**Formation energy, band gap and volume per atom across crystals of space group P-43m**

This section reports the formation energy, band gap and volume per atom of 11 crystals of space group P-43m. The values were computed at the r2SCAN+SOC level using the unnamed code. The mean atomic mass is determined by the formula and does not depend on the calculations.

```
crystal,mean atomic mass (u),formation energy (eV/atom),band gap (eV),volume per atom (Å³)
Ti3SnC4,39,-0.060,1.62,13.8
Ti3SiC4,27,-0.239,1.01,12.4
Zn3HgTe4,113,-0.464,0.84,30.1
SiGe4Pb3,118,0.230,0.00,28.8
In7Au4Sn,143,-0.302,0.00,23.5
Ti3NbC4,36,-0.342,0.00,13.4
ZnHg3Te4,147,-0.304,0.00,33.4
In7CuAu4,138,-0.240,0.00,22.5
Ti3TaC4,47,-0.375,0.00,13.3
Ta3SiGe4,108,0.847,0.00,24.1
In7Au4Sb,143,-0.283,0.00,23.9
```

The volume per atom ranges from 12.4 Å³ for Ti3SiC4 to 33.4 Å³ for ZnHg3Te4. In general, the mean atomic mass rises with the volume per atom, though not in every case. Zn3HgTe4 and In7Au4Sn run against this tendency. Zn3HgTe4 has the larger volume per atom (30.1 Å³ against 23.5 Å³), yet its mean atomic mass is lower (113 u against 143 u).